For 10 crystals that contain molybdenum, we collect here the Poisson's ratio, longitudinal speed of sound and transverse speed of sound as calculated with MACE-MPA-0 using MACE 0.3.16.

| crystal | structure | Poisson's ratio | longitudinal speed of sound (km/s) | transverse speed of sound (km/s) |
|---|---|---|---|---|
| MoB2 | I4_1/amd | 0.3009 | 8.127 | 4.3 |
| RuMo2N3 | Cmc2_1 | 0.3240 | 7.445 | 3.8 |
| TaMoN2 | P6_3/mmc | 0.3235 | 7.302 | 3.7 |
| TaMoN2 | Imm2 | 0.3210 | 7.098 | 3.6 |
| Ta2WMoN4 | Pmm2 | 0.3339 | 6.797 | 3.4 |
| TiIr3Ru3Mo | P4mm | 0.2736 | 5.925 | 3.3 |
| Zr3MoN2 | Imm2 | 0.3175 | 6.095 | 3.2 |
| Ta4NbMo3C4 | Pm | 0.3212 | 5.899 | 3.0 |
| Nb3CoAgMo3 | R3 | 0.3432 | 5.368 | 2.6 |
| Hf2WMoO10 | Pm | 0.2946 | 2.879 | 1.6 |

Among these crystals, MoB2 has the highest transverse speed of sound at 4.3 km/s, while Hf2WMoO10 has the lowest at 1.6 km/s. There is a general trend for the longitudinal speed of sound to be higher where the transverse speed of sound is higher. Still, there are departures from the trend, such as TiIr3Ru3Mo and Zr3MoN2. Here TiIr3Ru3Mo has the higher transverse speed of sound, at 3.3 km/s against 3.2 km/s, while its longitudinal speed of sound is lower, at 5.925 km/s against 6.095 km/s.